Elastic constant C33 and transverse speed of sound of crystals of space group P3m1

For 13 crystals of space group P3m1 the elastic constant C33 and transverse speed of sound were computed with PBE, using CP2K 2026.2, and the results are listed below.

```
crystal    C33 (GPa)  transverse speed of sound (km/s)
Ge3Sn2Pb3         66                             1.529
CdHg2S3           83                             1.580
GePb2C            90                             1.579
Al3SbAs2         122                             3.073
GeSn2C           143                             2.445
Al2AsP           155                             3.799
GaAlP2           171                             3.928
Al2AsN           203                             3.438
Al2GaP2N         223                             3.995
Si4GeC           238                             4.702
HfSiC2           238                             2.988
Al3CuPt          292                             3.127
WSiC2            482                             3.718
```

In most cases, a crystal whose elastic constant C33 is higher also has a transverse speed of sound that is higher. HfSiC2 and Al2AsP are a case where the trend breaks. Although HfSiC2 has the higher elastic constant C33, at 238 GPa versus 155 GPa, its transverse speed of sound is lower, at 2.988 km/s versus 3.799 km/s. At the top end of the elastic constant C33 column sits WSiC2 with 482 GPa. At the bottom end sits Ge3Sn2Pb3 with 66 GPa.